Listed below are the maximum atomic spin moment and maximum gap near the Fermi level of 16 point defects in crystals that contain zinc, as calculated with PBEsol in Quantum ESPRESSO 7.5.

```
crystal	crystal structure	defect	max. spin moment of an atom (μB)	max. gap near the Fermi level (eV)
MgZnSi2O6	R3	F interstitial, cell of 41 atoms	0.48	2.099
ZnGeO3	R-3	In-doped, cell of 40 atoms	0.08	2.079
MgZnSiO4	Imma	Cu-doped, cell of 28 atoms	0.61	2.063
MgZn2O3	C2/m	Zn vacancy (site 2 of 2), cell of 23 atoms	0.18	1.913
ZnS	zinc blende	H interstitial, cell of 33 atoms	0.11	1.705
ZnGa4CdO8	F-43m	Zn-on-Ga antisite, cell of 28 atoms	0.14	1.567
ZnN2O6	Pa-3	Au-doped, cell of 36 atoms	0.47	1.531
Mg3Zn2O5	C2/m	Cu-doped, cell of 30 atoms	0.60	1.529
Zn3BeO4	I-42m	Zn vacancy (site 1 of 2), cell of 31 atoms	0.33	1.312
MgZnO2	Pmn2_1	6.25% N, +1% biaxial strain in the (001) plane	0.45	1.201
MgZn2CdO4	Pm	Cd vacancy, cell of 31 atoms	0.29	1.043
MgZnCdO3	Imm2	Cd vacancy, cell of 29 atoms	0.29	1.038
MgZn3O4	Pm	12.5% N	0.39	0.955
La2ZnNiO6	R-3	Zn vacancy, cell of 39 atoms	0.14	0.802
ZnO	wurtzite	N-doped, cell of 36 atoms	0.26	0.557
Mn3Zn2O8	P6_3mc	Zn interstitial, cell of 27 atoms	2.16	0.311
```

Of all entries, the Zn interstitial in Mn3Zn2O8 has the largest maximum atomic spin moment (2.16 μB) and In-doped ZnGeO3 the smallest (0.08 μB). Knowing the maximum atomic spin moment of a crystal here says little about its maximum gap near the Fermi level.